Results for crystals of space group I4mm that contain oxygen: mean nearest-neighbour distance and density

In the table below are the mean nearest-neighbour distance and density of 13 crystals of space group I4mm that contain oxygen. These values were not taken from elsewhere but calculated by us with SevenNet-0+D3(BJ) in SevenNet 0.13.0.

```
crystal    mean nearest-neighbour distance (Å)  density (g/cm³)
ZrGePb2O6                               2.0772            8.679
NbAlPb2O6                               2.0871            8.507
LaScPbO4                                2.1450            7.280
BaTi2PbO6                               2.0471            6.845
BaLaScO4                                2.1941            5.952
BaSrTi2O6                               2.0859            5.507
SrLaScO4                                2.1486            5.457
HfWO5                                   1.8881            5.364
Ca4BiSbO                                2.6621            4.760
WSiO5                                   1.7195            4.598
MgSnO2                                  2.0591            4.253
TiWO5                                   1.8703            4.171
Ca4SbPO                                 2.5482            3.359
```

Of all the entries, ZrGePb2O6 shows the highest density, namely 8.679 g/cm³, and Ca4SbPO the lowest, namely 3.359 g/cm³. As far as this table shows, the mean nearest-neighbour distance and the density vary independently of each other. Taking the mean density separately, we obtain 7.828 g/cm³ for the 4 crystals that contain lead and 4.825 g/cm³ for all others.